Here are 13 point defects in crystals that contain selenium. Their substitution energy and density of states near the Fermi level were calculated with rev-vdW-DF2 in Quantum ESPRESSO 7.5.

| crystal | crystal structure | defect | substitution energy (eV) | DOS within 0.4 eV of the Fermi level (states/eV per atom) |
|---|---|---|---|---|
| NbWMo2Se8 | P-6m2 | S-doped, cell of 36 atoms | -0.56 | 0.248 |
| TaMoSe3S | P3m1 | Br-doped, cell of 24 atoms | 0.85 | 0.488 |
| NbWSe2S2 | P-6m2 | P-doped, cell of 24 atoms | 1.66 | 0.494 |
| TaMoTe2Se2 | P3m1 | Bi-doped, cell of 24 atoms | 3.20 | 0.633 |
| ZrMoTe2Se2 | P3m1 | As-doped, cell of 24 atoms | 1.57 | 0.414 |
| TiMoTe3Se | P3m1 | Br-doped, cell of 24 atoms | 0.40 | 0.532 |
| TaWSeS3 | P3m1 | P-doped, cell of 36 atoms | 1.31 | 0.458 |
| ZrTiTeSe3 | Pm | Hf-doped, cell of 24 atoms | -0.60 | 0.327 |
| Pt3Se5S | Cm | As-doped, cell of 27 atoms | 0.13 | 0.255 |
| Pt2TeSeS2 | P3m1 | Cl-doped, cell of 24 atoms | 0.45 | 0.332 |
| TaWTe2Se2 | P3m1 | Bi-doped, +2% biaxial strain in the (0001) plane, cell of 24 atoms | 2.24 | 0.421 |
| NbRhTe2Se2 | Pm | Cl-doped, cell of 24 atoms | -0.08 | 0.336 |
| HfTeSe | P-6m2 | Ta-doped, cell of 24 atoms | 1.72 | 0.554 |

A higher density of states near the Fermi level usually goes with a higher substitution energy. Br-doped TiMoTe3Se breaks the pattern relative to As-doped ZrMoTe2Se2, with a higher density of states near the Fermi level (0.532 states/eV per atom vs 0.414 states/eV per atom) but a lower substitution energy (0.40 eV vs 1.57 eV). Only neutral defects are considered, and their energies assume atoms are exchanged with the pure elements.